The table lists band gaps for 7 crystals that contain tellurium, calculated with HSE06 in VASP 6.6.1. All calculations used structures relaxed earlier with r2SCAN. The mean atomic mass is not calculated but follows from the formula.

```
crystal,structure,band gap (eV),mean atomic mass (u)
Rb2Te,antifluorite,2.7,99.51
ZnCuAgSnTe4,Aem2,0.2,108.24
Cu2GeTe3,Imm2,0.0,97.09
LiTaCu2Te4,P-42m,1.7,103.17
CdPb3Te4,Imma,0.5,155.55
SrPbTe2,R-3m,2.1,137.50
TaNbTe8,P422,0.0,129.47
```

Here the band gap says little about the mean atomic mass.